Table of surface energy and mean nearest-neighbour distance for films with (010) faces

The table below lists the surface energy and mean nearest-neighbour distance of 15 films with (010) faces. I calculated all values with PET-MAD-S 1.6 in UPET 0.3.1.

```
crystal,crystal structure,film,surface energy (J/m²),mean nearest-neighbour distance (Å)
TiAl2(010),Pmmn,9.4 Å,1.7,2.749
GaAlSb2(010),Cm,11.2 Å,0.3,2.716
ZrSi(010),Cmcm,9.9 Å,2.0,2.618
W3Si5Ge(010),Cm,9.1 Å,2.1,2.544
ZrTiSi2(010),Pmc2_1,10.4 Å,2.4,2.506
ZrTiSi4(010),Pmmn,5.4 Å,1.8,2.496
HfMoP2(010),Imm2,5.1 Å,2.5,2.447
BaCa2F6(010),Immm,5.8 Å,0.9,2.399
PtIrSi2(010),P2_1/m,7.1 Å,1.9,2.339
ZrHfN(010),Cmmm,11.5 Å,2.3,2.230
ScInN2(010),C2/m,8.2 Å,2.4,2.174
HfTiN(010),Cmmm,14.9 Å,2.7,2.129
GeSnO4(010),P2_1/c,7.0 Å,1.2,1.878
IrMoO5(010),Amm2,3.9 Å,0.7,1.853
RbC2N3(010),Pbcm,9.8 Å,0.1,1.484
```

The surface energy ranges from 0.1 J/m² for RbC2N3(010) to 2.7 J/m² for HfTiN(010). The surface energy and the mean nearest-neighbour distance do not appear to be related in any clear way here.